# Crystals of space group P1 that contain oxygen: band gap and effective electron mass

Calculation setup: r2SCAN, code VASP. The table gives band gap and effective electron mass for 14 crystals of space group P1 that contain oxygen. The average atomic mass column is taken from the chemical formula, not computed.

```
crystal        band gap (eV)  electron mass (mₑ)  mean atomic mass (u)
SiGeO4                   5.1                 0.6                    27
MgZn2CdO4                1.3                 0.2                    41
CdSiGeSnO7               3.0                 0.3                    40
MgZn3Cd4O8               0.7                 0.1                    50
ScAl4GaIn2O12            3.0                 0.4                    32
Na4MgZnSi2O8             4.2                 0.4                    23
Li8SeS3O16               5.6                 1.6                    17
Mg3ZnCd2O6               1.8                 0.3                    38
AlIn5WO12                2.9                 0.3                    51
Ge2SnS5O                 2.0                 0.5                    49
Li8Se3SO16               5.1                 0.8                    21
TiSiSnO6                 4.0                 1.2                    32
Y5In3O12                 3.8                 0.4                    49
Zn2Ag4Si2S7O             2.1                 0.2                    54
```

The largest band gap in the table belongs to Li8SeS3O16 (5.6 eV), the smallest to MgZn3Cd4O8 (0.7 eV). There is a positive tendency between effective electron mass and band gap. Where the effective electron mass is larger, the band gap is mostly larger too. Compare Ge2SnS5O with CdSiGeSnO7: effective electron mass 0.5 mₑ against 0.3 mₑ, so Ge2SnS5O has the larger effective electron mass. Its band gap, 2.0 eV, is still smaller than the 3.0 eV of CdSiGeSnO7.